## A table of crystals of two elements with mean nearest-neighbour distance and density of states near the Fermi level

This table lists 13 crystals of two elements. For each one it gives the mean nearest-neighbour distance and density of states near the Fermi level. All values were calculated with PBEsol in GPAW.

\begin{tabular}{lrr}
\hline
crystal & mean nearest-neighbour distance (Å) & DOS within 0.2 eV of the Fermi level (states/eV per atom) \\
\hline
Hg2P3 (C2/m) & 2.39 & 0.2 \\
FeAs (NiAs type) & 2.41 & 0.9 \\
FeNi (CsCl type) & 2.44 & 1.6 \\
PtSi (I-4m2) & 2.47 & 0.5 \\
CoGe2 (I4/mcm) & 2.48 & 0.4 \\
Ni2Cu5 (C2/m) & 2.48 & 0.5 \\
Ge7Sn (Amm2) & 2.48 & 0.0 \\
GaCu3 (Pmmm) & 2.55 & 0.3 \\
GeSn (Pmna) & 2.56 & 0.1 \\
NiRh5 (P-6m2) & 2.61 & 1.8 \\
Al3Mo (I4/mmm) & 2.68 & 0.8 \\
InSe (wurtzite) & 2.74 & 0.4 \\
Sn2P (I4\_1/amd) & 2.75 & 0.4 \\
\hline
\end{tabular}

In this set of crystals, the mean nearest-neighbour distance and the density of states near the Fermi level don't show a clear connection.